Calculated lattice parameter a and density of crystals of space group I-43m

The calculations cover 7 crystals of space group I-43m. They were run with PBE in SIESTA. The table collects the resulting lattice parameter a and density.

```
crystal	a (Å)	density (g/cm³)
VTl3Se4	7.9568	6.5
Na3TaS4	7.2038	3.4
Na3AsS4	7.1377	2.5
TaTl3Se4	8.0974	6.9
Na3NbS4	7.2009	2.6
Na3SbS4	7.2679	2.8
NbTl3Se4	8.0855	6.4
```

The density is highest for TaTl3Se4 (6.9 g/cm³). It is lowest for Na3AsS4 (2.5 g/cm³). The density and the lattice parameter a tend to go together. A higher density mostly comes with a larger lattice parameter a. Compare VTl3Se4 with NbTl3Se4. The density of VTl3Se4 is higher, 6.5 g/cm³ against 6.4 g/cm³. But the lattice parameter a of VTl3Se4 is smaller, 7.9568 Å against 8.0855 Å.